**Calculated surface energy and mean nearest-neighbour distance of films with (010) faces**

All values below come from PET-OMat-S calculations in UPET and give the surface energy and mean nearest-neighbour distance of 7 films with (010) faces.

```
crystal       crystal structure    film  surface energy (J/m²)  mean nearest-neighbour distance (Å)
CoNiSi2(010)             Pmn2_1  10.4 Å                   2.36                               2.2808
AlBN2(010)                   Cm   8.2 Å                   1.40                               1.5723
CoNiB(010)                 Ima2   4.9 Å                   2.81                               1.9715
TaNbP4(010)                  Cm   6.5 Å                   1.67                               2.4006
HfTiSi2(010)             P2_1/m   9.2 Å                   1.82                               2.5179
NiCu2Pt(010)               C2/m   7.9 Å                   1.98                               2.4994
NiCu2(010)                 Immm   7.2 Å                   1.90                               2.4873
```

Knowing the surface energy of a crystal here says little about its mean nearest-neighbour distance. The surface energy is highest for CoNiB(010), at 2.81 J/m², and lowest for AlBN2(010), at 1.40 J/m².